Computed density and formation energy for crystals that contain oxygen

Computed with r2SCAN+D4 (VASP 6.6.1): density and formation energy for 8 crystals that contain oxygen. Mean atomic mass comes straight from the formula, not from the calculations.

| crystal | structure | mean atomic mass (u) | density (g/cm³) | formation energy (eV/atom) |
|---|---|---|---|---|
| Ba3MgO4 | Pm-3m | 63 | 5.45 | -2.5032 |
| CsNO | Amm2 | 54 | 4.36 | -0.3045 |
| NaHO | Pbcm | 13 | 2.38 | -1.4890 |
| SiO2 | P6_222 | 20 | 2.44 | -3.0751 |
| CdH2O2 | P3m1 | 29 | 4.73 | -0.9858 |
| SiO2 | P3_221 | 20 | 2.68 | -3.0870 |
| Pr2SO2 | P-3m1 | 69 | 6.24 | -3.5673 |
| Ag3AsO3 | R3c | 64 | 7.60 | -0.6946 |

Crystals with a higher density mostly have a higher mean atomic mass too. CdH2O2 and CsNO go against this: CdH2O2 has the higher density (4.73 g/cm³ vs 4.36 g/cm³), yet its mean atomic mass is lower (29 u vs 54 u). The reason CsNO comes out less dense than CdH2O2, despite heavier atoms, is its volume per atom of 20.69 Å³ against 10.29 Å³. Since density is mass per atom divided by volume per atom, the extra room outweighs the extra mass. Ag3AsO3 tops the table in density with 7.60 g/cm³, while NaHO sits at the bottom with 2.38 g/cm³.